For 21 crystals that contain chromium we list here the mean nearest-neighbour distance and minimum optical phonon frequency, which were obtained from calculations with PET-MAD-S 1.6, carried out in UPET. Unlike the other columns, the mean atomic mass requires no calculation of this kind, since it is fixed by the formula alone.

```
crystal              mean nearest-neighbour distance (Å)  mean atomic mass (u)  min. optical phonon at Γ (cm⁻¹)
Cr2Tl (I4/mmm)                                    2.5811                 102.8                             70.9
HfCr2 (cubic Laves)                               2.6443                  94.2                            140.3
Cr3Ir (Pm-3n)                                     2.3765                  87.1                            -71.2
HfCrFe2 (P4/mmm)                                  2.4887                  85.5                             92.0
LiCrRu2 (Heusler)                                 2.5102                  65.3                            154.1
TiCrBi2O8 (I-4)                                   1.8534                  53.8                             59.8
NbCrN (P4/nmm)                                    2.0766                  53.0                            139.8
CrW3O12 (Pmm2)                                    1.7655                  49.7                           -218.7
TaCr3CN3 (P3m1)                                   2.0482                  48.9                            138.0
CrW2O9 (Cmmm)                                     1.8479                  47.0                           -684.6
CrWTeO9 (P3m1)                                    1.8412                  42.3                           -312.2
CrWO6 (P42_12)                                    1.7381                  41.5                           -420.7
CrWO6 (P4/mmm)                                    1.8304                  41.5                           -599.0
CrSi2 (P6_422)                                    2.4532                  36.1                            206.0
CrN (WC type)                                     2.0202                  33.0                            387.8
Cr2CO (P-6m2)                                     2.0194                  33.0                            213.3
CrMoO6 (P4mm)                                     1.7057                  30.5                           -248.0
CrMoO6 (Cmmm)                                     1.8192                  30.5                           -595.7
Cr2MoO9 (Cmmm)                                    1.8089                  28.7                           -569.1
Cr3MoO12 (P4mm)                                   1.6846                  27.7                           -365.9
Na2TiCrO6 (P4/mmm)                                1.9881                  24.2                           -460.4
```

The highest minimum optical phonon frequency in the table belongs to CrN and the lowest to CrW2O9, the two values being 387.8 cm⁻¹ and -684.6 cm⁻¹. The mean nearest-neighbour distance and the minimum optical phonon frequency tend to go together: where the mean nearest-neighbour distance is larger, the minimum optical phonon frequency is mostly higher as well. The tendency does not hold everywhere. Compared with CrN, Cr2Tl has the larger mean nearest-neighbour distance (2.5811 Å against 2.0202 Å) but a minimum optical phonon frequency that is lower, 70.9 cm⁻¹ against 387.8 cm⁻¹. The 12 crystals that contain oxygen have a mean minimum optical phonon frequency of -350.1 cm⁻¹, whereas the others average 139.7 cm⁻¹. Although the mean nearest-neighbour distance of TiCrBi2O8 (1.8534 Å) is close to that of CrWO6 (P4/mmm) (1.8304 Å), the two are clearly apart in minimum optical phonon frequency, with 59.8 cm⁻¹ against -599.0 cm⁻¹. Following common practice, the table reports imaginary phonon frequencies as negative values, and each of these indicates that the structure, as given, is not stable. It should be kept in mind that such calculations say nothing about whether every one of these crystals can be made. Some exist only on paper.